The table lists the outward shift of the neighbours and maximum shift of a host atom of 12 niobium vacancies, calculated with SevenNet-l3i5 in SevenNet.

```
crystal     crystal structure                                              defect  mean outward shift of neighbours (Å)  max. shift of a host atom (Å)
NbAlN2                   R-3m                        Nb vacancy, cell of 27 atoms                                   0.0                           0.08
NbS2                        –                 Nb vacancy, sheet, cell of 35 atoms                                   0.2                           0.19
TaNbN2                   Imm2                        Nb vacancy, cell of 31 atoms                                   0.1                           0.10
TaNb3O8                  Cmmm          Nb vacancy (site 1 of 2), cell of 23 atoms                                   0.2                           0.32
NbGe3                   Pm-3n                        Nb vacancy, cell of 31 atoms                                   0.1                           0.08
Na2TaNbO6                 R-3                        Nb vacancy, cell of 39 atoms                                   0.1                           0.60
HfNbO4                  P-4m2                        Nb vacancy, cell of 23 atoms                                   0.4                           0.41
Hf4Nb2C3N3                 Pm  Nb vacancy (next to 4 C and 2 N), cell of 23 atoms                                   0.1                           0.09
Li2TaNbO6                  R3                        Nb vacancy, cell of 39 atoms                                   0.2                           0.56
TaNb3AsP3                Pmm2          Nb vacancy (next to 6 P), cell of 31 atoms                                   0.0                           0.05
Nb2AlC               P6_3/mmc                        Nb vacancy, cell of 31 atoms                                   0.0                           0.06
TaNbC2                   R-3m                        Nb vacancy, cell of 27 atoms                                   0.1                           0.08
```

The outward shift of the neighbours and the maximum shift of a host atom tend to rise together: where the outward shift of the neighbours is larger, the maximum shift of a host atom is usually larger. An exception appears with the Nb vacancy in NbS2, whose outward shift of the neighbours of 0.2 Å exceeds that of the Nb vacancy in Na2TaNbO6 (0.1 Å). Its maximum shift of a host atom, 0.19 Å, is nevertheless smaller than that of the Nb vacancy in Na2TaNbO6, 0.60 Å. Across the table the maximum shift of a host atom ranges from 0.05 Å for the Nb vacancy in TaNb3AsP3 to 0.60 Å for the Nb vacancy in Na2TaNbO6.